Elastic constant C33, formation energy and elastic constant C11 of crystals that contain molybdenum from calculation

The table lists 10 crystals that contain molybdenum with their elastic constant C33, formation energy and elastic constant C11, calculated with PBEsol in the unnamed code.

```
crystal    structure  C33 (GPa)  formation energy (eV/atom)  C11 (GPa)
V3MoN4         P-6m2      917.4                       −1.19      696.5
W3MoN4         P-6m2      753.2                       −0.35      671.3
Hf2TiMoN4     I4/mmm      669.9                       −1.48      619.7
MoN           P6_3mc      794.9                       −0.60      581.3
Ru6WMo         P-6m2      640.4                       −0.06      565.1
TaPtMo2     P4_2/mmc      485.4                       −0.22      519.4
Ta2VMoC2        P3m1      479.8                       −0.50      484.1
TaMoSi         P-62m      359.8                       −0.58      413.2
VMoSiC          P3m1      471.7                       −0.25      335.1
Ti2MoGe2      P4/mbm      239.1                       −0.62      278.9
```

Crystals with a higher elastic constant C33 mostly have a higher elastic constant C11 as well. For MoN and W3MoN4, the elastic constant C33 is 794.9 GPa and 753.2 GPa, and the elastic constant C11 is 581.3 GPa and 671.3 GPa. Here the crystal with the higher elastic constant C33 has the lower elastic constant C11, against the tendency. V3MoN4 has the highest elastic constant C33 in the table, 917.4 GPa, and Ti2MoGe2 the lowest, 239.1 GPa. Averaged over the 4 crystals that contain nitrogen, the elastic constant C33 is 783.9 GPa. For the remaining crystals the mean is 446.0 GPa.